### Transverse speed of sound and formation energy of crystals of four elements

Here we look at 10 crystals of four elements. For each of them the table gives the transverse speed of sound and formation energy, calculated with LDA in CP2K.

| crystal | structure | transverse speed of sound (km/s) | formation energy (eV/atom) |
|---|---|---|---|
| YInAg2S4 | I-4 | 1.4 | −0.881 |
| ZrTiCo2Sb2 | P-4m2 | 3.2 | −0.725 |
| Al2InP2N | I-4m2 | 3.5 | −0.573 |
| Al2GaAs2P | I-4m2 | 3.4 | −0.480 |
| Al6SbAs4P | C222 | 3.3 | −0.453 |
| Zn2SiGeP4 | I-4 | 3.8 | −0.282 |
| CdHg2Te2S | P3m1 | 1.4 | −0.241 |
| GaInSbAs | Pmm2 | 2.3 | −0.158 |
| In4SbAsP2 | P-42m | 2.3 | −0.156 |
| Cd2SiGeAs4 | I-4 | 2.5 | −0.079 |

Of all the crystals listed, Cd2SiGeAs4 has the highest formation energy, at −0.079 eV/atom. The lowest formation energy belongs to YInAg2S4, at −0.881 eV/atom. The transverse speed of sound and the formation energy seem to vary independently of each other in this table. Among the crystals, 5 contain arsenic. Their mean formation energy is −0.265 eV/atom, against −0.540 eV/atom for the other crystals.